For each of 7 crystals that contain oxygen, the table gives the band gap, elastic constant C11 and bulk modulus as calculated with PBEsol in GPAW 26.7.0.

| crystal | structure | band gap (eV) | C11 (GPa) | bulk modulus (GPa) |
|---|---|---|---|---|
| BaSrTi2O6 | Fm-3m | 1.82 | 334 | 183 |
| ScTaO4 | I-4m2 | 2.68 | 400 | 177 |
| CaMgGe2O6 | R-3 | 3.97 | 291 | 114 |
| PbO | rock salt | 0.00 | 179 | 100 |
| CsAlO2 | Fd-3m | 4.31 | 126 | 98 |
| BaCaO2 | P-6m2 | 2.54 | 143 | 89 |
| Ba3SnO | Pm-3m | 0.00 | 79 | 41 |

In this table the bulk modulus and the band gap show no clear relation.